We ran PBE+D3(BJ) calculations in CP2K for 11 crystals that contain sulfur, and the table gives their band gaps. Structural relaxation was done beforehand, with PBEsol. Mean atomic masses are listed for reference. They follow from the formula alone.

```
crystal,structure,mean atomic mass (u),band gap (eV)
CsLaS2,R-3m,83.98,2.4
Li2GePbS4,I-4,52.74,1.1
ZnS,rock salt,48.72,0.0
Mg2SeS,R-3m,39.91,1.8
NaLaS2,I4_1/amd,56.51,2.3
ZnCd2S3,P3m1,64.40,1.3
Zn7CdTe2S6,P3m1,63.60,0.2
Si2SnCS8,P3m1,36.95,0.0
Cu2SeS,P3m1,59.53,0.0
SrAg4CS,P-6m2,80.45,0.0
CsCSN,Pnma,47.75,4.2
```

We see no clear relation between the band gap and the mean atomic mass here.